Computed longitudinal speed of sound, Debye temperature and mean nearest-neighbour distance of crystals of three elements

Calculations with r2SCAN in the unnamed code provided the longitudinal speed of sound, Debye temperature and mean nearest-neighbour distance of the 10 crystals of three elements collected in the following table.

| crystal | longitudinal speed of sound (km/s) | elastic Debye temperature (K) | mean nearest-neighbour distance (Å) |
|---|---|---|---|
| Ta3VC4 (Cmmm) | 7.1 | 640 | 2.1866 |
| TiWN (Pmn2_1) | 6.5 | 526 | 2.0674 |
| V2CrRh5 (Amm2) | 6.2 | 465 | 2.6255 |
| Si6Ge5Sn (P31m) | 6.2 | 444 | 2.4005 |
| NbCo4Mo (C2/m) | 5.7 | 404 | 2.5424 |
| NbRu4Mo (C2/m) | 5.9 | 373 | 2.5943 |
| CoRu5Sn6 (C2/m) | 5.0 | 317 | 2.6629 |
| ErYCu2 (Heusler) | 4.0 | 266 | 2.9788 |
| GaIn5As6 (P31m) | 4.3 | 259 | 2.5644 |
| Cd3PbTe4 (Pm-3m) | 3.3 | 195 | 3.0986 |

Of all the entries, Ta3VC4 shows the highest Debye temperature (640 K), while Cd3PbTe4 shows the lowest Debye temperature (195 K). Crystals with a higher Debye temperature generally have a higher longitudinal speed of sound as well, although the relation is not strict. One deviation concerns NbCo4Mo and NbRu4Mo. The Debye temperature is higher for NbCo4Mo, at 404 K against 373 K, but the longitudinal speed of sound of NbCo4Mo, 5.7 km/s, is lower than that of NbRu4Mo, 5.9 km/s.